This table summarises the maximum shift of a host atom, defect formation energy and outward shift of the neighbours of 8 zirconium vacancies. The values are not measured but were calculated with PET-OMat-S in UPET.

| crystal | crystal structure | defect | max. shift of a host atom (Å) | defect formation energy (eV) | mean outward shift of neighbours (Å) |
|---|---|---|---|---|---|
| ZrHfSi2O8 | I-4 | Zr vacancy, cell of 59 atoms | 0.30 | 15.879 | 0.201 |
| ZrSiO4 | I4_1/amd | Zr vacancy, cell of 35 atoms | 0.19 | 17.621 | 0.141 |
| ZrN | Cmcm | Zr vacancy, +2.25% biaxial strain in the (10-10) plane, cell of 31 atoms | 0.13 | 4.118 | 0.121 |
| Zr4CN3 | C2/m | Zr vacancy (next to 2 C and 4 N), cell of 31 atoms | 0.14 | 5.869 | 0.106 |
| Zr2CN | P4/mmm | Zr vacancy (next to 2 C and 4 N), cell of 31 atoms | 0.11 | 4.868 | 0.104 |
| Zr6HfC2N5 | Cm | Zr vacancy (site 5 of 6), cell of 27 atoms | 0.12 | 4.252 | 0.100 |
| ZrTi4N5 | R-3m | Zr vacancy, cell of 39 atoms | 0.08 | 2.464 | 0.033 |
| ZrSi | Cmcm | Zr vacancy, cell of 23 atoms | 0.07 | 1.838 | -0.043 |

A larger outward shift of the neighbours is, for the most part, accompanied by a larger maximum shift of a host atom. The Zr vacancy in ZrN departs from this trend. Its outward shift of the neighbours is larger than that of the Zr vacancy in Zr4CN3 (0.121 Å against 0.106 Å), yet its maximum shift of a host atom is smaller (0.13 Å against 0.14 Å). Of the crystals listed, the Zr vacancy in ZrHfSi2O8 has the largest maximum shift of a host atom, at 0.30 Å, and the Zr vacancy in ZrSi the smallest maximum shift of a host atom, at 0.07 Å.